Maximum gap near the Fermi level and change in volume per atom of point defects in crystals that contain scandium

This data set lists the maximum gap near the Fermi level and change in volume per atom of 14 point defects in crystals that contain scandium, all calculated with PBE in VASP 6.6.1.

<table>
<tr><th>crystal</th><th>crystal structure</th><th>defect</th><th>max. gap near the Fermi level (eV)</th><th>change in volume (%)</th></tr>
<tr><td>CsKScAgCl6</td><td>F-43m</td><td>Mg-doped, cell of 40 atoms</td><td>3.24</td><td>-1.589</td></tr>
<tr><td>ScAlN2</td><td>Cm</td><td>16.7% Sr</td><td>2.63</td><td>4.045</td></tr>
<tr><td>ScBO3</td><td>R-3c</td><td>Ge-doped, cell of 30 atoms</td><td>2.53</td><td>3.242</td></tr>
<tr><td>ScAl5N6</td><td>R32</td><td>16.7% C</td><td>2.27</td><td>2.882</td></tr>
<tr><td>ScN</td><td>zinc blende</td><td>S-doped, cell of 32 atoms</td><td>1.99</td><td>3.197</td></tr>
<tr><td>Sc2AlInN4</td><td>C2/m</td><td>Sr-doped, cell of 32 atoms</td><td>1.70</td><td>3.432</td></tr>
<tr><td>YSc2In2N5</td><td>Cm</td><td>Se-doped, cell of 30 atoms</td><td>1.13</td><td>4.877</td></tr>
<tr><td>ScGaN2</td><td>R-3m</td><td>12.5% Si</td><td>1.08</td><td>15.581</td></tr>
<tr><td>ScAlO3</td><td>Pnma</td><td>8.33% As</td><td>1.05</td><td>25.073</td></tr>
<tr><td>Sc4InN5</td><td>R-3m</td><td>6.67% O</td><td>0.65</td><td>-0.254</td></tr>
<tr><td>Sc3Al2N5</td><td>R-3m</td><td>25% Mg</td><td>0.44</td><td>2.340</td></tr>
<tr><td>YSc2Al2N5</td><td>R3m</td><td>O-doped, cell of 40 atoms</td><td>0.41</td><td>-0.239</td></tr>
<tr><td>Sc7InN8</td><td>P2/m</td><td>14.3% Zr</td><td>0.25</td><td>0.518</td></tr>
<tr><td>Sc2AlN3</td><td>P2/m</td><td>4.17% C</td><td>0.21</td><td>0.485</td></tr>
</table>

Of all crystals in the table, Mg-doped CsKScAgCl6 has the largest maximum gap near the Fermi level (3.24 eV) and Sc2AlN3 with 4.17% C the smallest (0.21 eV). There is no clear connection between the change in volume per atom and the maximum gap near the Fermi level among these crystals. The 11 crystals that contain nitrogen have a mean maximum gap near the Fermi level of 1.16 eV, and the others one of 2.27 eV.